### Crystals that contain bromine: mean nearest-neighbour distance and formation energy

We calculated the mean nearest-neighbour distance and formation energy of 10 crystals that contain bromine with revPBE+D3(BJ), using CP2K 2026.2. The table collects the results.

| crystal | mean nearest-neighbour distance (Å) | formation energy (eV/atom) |
|---|---|---|
| RbBr (rock salt) | 3.488 | -2.04 |
| K3BrCl2 (P-6m2) | 3.203 | -2.10 |
| Rb2InAgBrCl5 (I4mm) | 2.805 | -1.50 |
| Cs2LiAsBr6 (P4/mmm) | 2.850 | -1.43 |
| CsPbI2Br (Pmmm) | 3.317 | -1.40 |
| BaSbBr (Fmmm) | 3.105 | -1.35 |
| Rb2SnPbIBr5 (Pmmm) | 3.161 | -1.41 |
| CsLiBr2 (P4/nmm) | 2.845 | -1.94 |
| Rb2InAgBr5Cl (I4mm) | 2.893 | -1.40 |
| Rb2InAgBr3Cl3 (Fmm2) | 2.844 | -1.45 |

Knowing the formation energy of a crystal in this table tells us little about its mean nearest-neighbour distance. The mean nearest-neighbour distance ranges from 2.805 Å for Rb2InAgBrCl5 up to 3.488 Å for RbBr.